# Volume per atom and density for a set of crystals that contain indium

The table lists 16 crystals that contain indium with their volume per atom and density. All values were calculated with PBEsol in GPAW.

| crystal | structure | volume per atom (Å³) | density (g/cm³) |
|---|---|---|---|
| InAu | Imma | 20.4 | 12.7 |
| In2NiAg2Au | P3m1 | 17.0 | 11.4 |
| In2Cu2Ag3Au | Pmm2 | 17.0 | 10.7 |
| InNiAg2 | P3m1 | 16.4 | 9.9 |
| In2Ni3Ag3Sb2 | Pmm2 | 18.7 | 8.6 |
| GaInHgTe4 | Ama2 | 32.8 | 6.5 |
| ScInTe2H2 | Pmm2 | 18.7 | 6.2 |
| AlInAs2 | P-3m1 | 20.5 | 5.9 |
| ZnAlIn | P4mm | 19.7 | 5.8 |
| GaInAu2S6 | P1 | 22.0 | 5.8 |
| InBiS3 | P2_1/m | 24.8 | 5.6 |
| In4Sb3P | P-4m2 | 31.9 | 5.6 |
| AlInB3N5 | Cm | 8.2 | 5.0 |
| AlInAsP | Pm | 24.0 | 4.3 |
| Al5InN6 | R3 | 11.3 | 4.1 |
| Al2InSbP2 | I-4m2 | 24.7 | 3.9 |

No clear pattern connects the volume per atom with the density in this table. Density is the mean atomic mass divided by the volume per atom. With the mass in u and the volume in Å³, multiply by 1.6605 to get g/cm³. InAu and AlInAs2 have nearly the same volume per atom: 20.4 Å³ and 20.5 Å³. Their density differs clearly, 12.7 g/cm³ against 5.9 g/cm³.